Below are 14 crystals of space group I-42m that contain oxygen with their lattice parameter c and band gap. The values come from calculations with LDA, run in the unnamed code.

```
crystal     c (Å)  band gap (eV)
SrCaSn2O6  8.1185            2.4
SrAl2SnO6  7.3652            1.0
SrEuTi2O6  7.7693            0.0
BaEuTi2O6  7.8148            0.0
Rb3TaO8    7.6540            3.4
Cs3TaO8    7.9265            3.5
SrZrAl2O6  7.4349            2.8
SrCaHf2O6  8.1652            4.1
LuScAl2O6  7.2047            3.0
Cs2RbTaO8  7.6960            3.4
CaEuTi2O6  7.7415            0.0
SrCaPb2O6  8.4692            0.3
EuTi2PbO6  7.8089            0.0
LaLuAl2O6  7.4561            3.8
```

In this table, the lattice parameter c does not clearly track the band gap. For lattice parameter c, SrCaSn2O6 and SrCaHf2O6 are close, at 8.1185 Å and 8.1652 Å. For band gap they are far apart, at 2.4 eV and 4.1 eV.